Computed Poisson's ratio and shear modulus across crystals that contain zirconium

Listed here are 14 crystals that contain zirconium with their Poisson's ratio and shear modulus, each obtained from a MACE-MPA-0 calculation in MACE 0.3.16. These calculations leave open whether all the crystals can be made, and some are known only on paper.

```
crystal             Poisson's ratio  shear modulus (GPa)
ZrNbPb2O6 (Fm-3m)            0.3709                44.47
Zr2CO (P4/mmm)               0.3015               115.41
YZr3 (Cu3Au type)            0.3103                32.17
ZrTa2N3 (C2/m)               0.4000                65.08
Zr3TiN4O2 (Amm2)             0.4195                22.33
Zr2TiTa5Si4 (Cmm2)           0.2747                98.11
ZrHf3N4 (P4/mmm)             0.2995               126.67
Zr2AuIrSn2 (R3m)             0.3133                48.03
ScZrAg6 (P-6m2)              0.3354                31.45
ZrCr4N5 (R-3m)               0.3087                82.33
ZrZnF6 (Fm-3m)               0.3334                29.26
ZrInNi2 (P6_3/mmc)           0.3115                58.50
ZrTa3WC5 (Cm)                0.2667               202.90
ZrNbO4 (R-3m)                0.3551                83.30
```

For shear modulus, the range runs from 22.33 GPa for Zr3TiN4O2 up to 202.90 GPa for ZrTa3WC5. In general, the Poisson's ratio is lower where the shear modulus is higher, with some exceptions. Against this trend, ZrNbO4 has a higher shear modulus than YZr3 (83.30 GPa and 32.17 GPa), but its Poisson's ratio of 0.3551 is higher than the 0.3103 of YZr3. The 3 crystals that contain tantalum have a mean shear modulus of 122.03 GPa, and the others one of 61.27 GPa.